Calculated work function and surface energy for films with (001) faces

For 10 films with (001) faces, the work function and surface energy were calculated with PBE in VASP. The results are given below.

```
crystal	crystal structure	film	work function (eV)	surface energy (J/m²)
Sr(001)	fcc	18.0 Å	2.5	0.34
Ta2VC3(001)	Immm	18.6 Å	4.1	3.41
NiSi(001)	P2_13	6.8 Å	4.6	0.88
Pd(001)	fcc	9.9 Å	5.1	1.50
Au2Pd(001)	I4/mmm	6.0 Å	5.2	0.94
HgSb4(001)	P2_1/c	14.3 Å	4.5	0.38
TiSi2(001)	Fddd	8.6 Å	3.7	1.93
HfNbO4(001)	P2_1/c	5.3 Å	4.3	1.03
SrIn2Pt(001)	Cmcm	8.0 Å	3.6	0.81
NiH(001)	rock salt	11.2 Å	4.8	1.24
```

Sorting by work function does not produce any recognizable order in the surface energy. Across the table, Ta2VC3(001) is at the top end of the surface energy range with 3.41 J/m², and Sr(001) is at the bottom end with 0.34 J/m².